Calculations with r2SCAN in VASP 6.6.1 gave the band gap and effective electron mass listed here for 7 crystals that contain potassium. All structures had first been relaxed with PBEsol. The mean atomic mass came from the formula, not from the calculations.

```
crystal	band gap (eV)	electron mass (mₑ)	mean atomic mass (u)
KLuSn2O6 (P4/mmm)	2.2	0.246	54.7
K2LuAgI6 (Fm-3m)	2.7	0.267	112.2
KNa5Au2O2 (I4/mmm)	1.2	0.298	58.0
KSnP (P6_3mc)	1.2	0.340	62.9
K5AgS3 (P-62m)	1.5	0.351	44.4
K6ZnS4 (P6_3mc)	2.5	0.409	38.9
K2Na2Cl2O (I4/mmm)	1.6	0.474	30.2
```

In this set, the band gap did not follow the effective electron mass in any recognisable pattern.